## A table of net spin moment per atom and formation energy for crystals that contain arsenic

We calculated the net spin moment per atom and formation energy of 12 crystals that contain arsenic with PBE+U. The calculations used VASP. The table gives the results. The mean atomic mass is not a calculated result. It follows from the formula.

\begin{tabular}{lrrrr}
\hline
crystal & structure & net moment per atom (μB) & mean atomic mass (u) & formation energy (eV/atom) \\
\hline
EuAu4As4P2 & C2/c & 0.646 & 118 & -0.194 \\
Eu2Cd2As3 & C2/m & 1.999 & 108 & -0.762 \\
AlNi2AsO6 & Cmcm & 0.000 & 32 & -1.770 \\
K2FeAs2O7 & P-42\_1m & 0.000 & 33 & -1.935 \\
MnAg5AsO6 & P-31c & 0.382 & 59 & -0.976 \\
Zn2FeAs2O8 & P2\_1/c & 0.000 & 36 & -1.760 \\
Gd4NiAs & P4/mcc & 5.165 & 127 & -0.519 \\
CaMn2As2O10 & Fddd & 0.400 & 31 & -1.922 \\
Sr2NiAsO6 & Fm-3m & 0.000 & 40 & -2.231 \\
GdZn3As3 & Pnma & 1.002 & 83 & -0.494 \\
Eu2Fe12As4P3 & P-6 & 0.127 & 65 & -0.366 \\
Co3As4O14 & P-1 & 0.143 & 33 & -1.513 \\
\hline
\end{tabular}

The mean net spin moment per atom is 0.132 μB among the 7 crystals that contain oxygen and 1.788 μB among the remaining ones. The mean atomic mass largely follows the net spin moment per atom. Crystals with a larger net spin moment per atom mostly show a higher mean atomic mass. An exception is CaMn2As2O10. Its net spin moment per atom of 0.400 μB is larger than the 0.000 μB of Sr2NiAsO6. Its mean atomic mass of 31 u is lower than the 40 u of Sr2NiAsO6.

Whether every crystal here can be made is not settled by these calculations. Some are hypothetical.